A computational survey of bulk modulus, Poisson's ratio and formation energy in crystals of space group P-3m1 that contain oxygen

The bulk modulus, Poisson's ratio and formation energy of 9 crystals of space group P-3m1 that contain oxygen were determined by PBE calculations in VASP 6.6.1 and are presented below.

| crystal | bulk modulus (GPa) | Poisson's ratio | formation energy (eV/atom) |
|---|---|---|---|
| LuScAl2O6 | 187 | 0.2815 | −3.296 |
| BaSr2TiSn2O9 | 148 | 0.2476 | −2.506 |
| NaLiV2O4 | 161 | 0.2158 | −2.260 |
| ScGa2InO6 | 173 | 0.3064 | −2.197 |
| Sr2MnSnO6 | 65 | 0.3401 | −2.117 |
| ScAlAg2O4 | 134 | 0.3493 | −2.076 |
| ScInCu2O4 | 128 | 0.3554 | −1.759 |
| Ga2O3 | 51 | 0.3722 | −1.689 |
| ScGaAu2O4 | 140 | 0.3496 | −1.673 |

The formation energy ranges from −3.296 eV/atom for LuScAl2O6 to −1.673 eV/atom for ScGaAu2O4. The Poisson's ratio generally follows the formation energy, being higher in crystals whose formation energy is higher.

One departure from the trend concerns NaLiV2O4 and LuScAl2O6: the formation energy of NaLiV2O4 is higher (−2.260 eV/atom versus −3.296 eV/atom), yet its Poisson's ratio (0.2158) is lower than that of LuScAl2O6 (0.2815). The 3 crystals that contain gallium have a mean formation energy of −1.853 eV/atom, compared with −2.336 eV/atom for the remaining entries.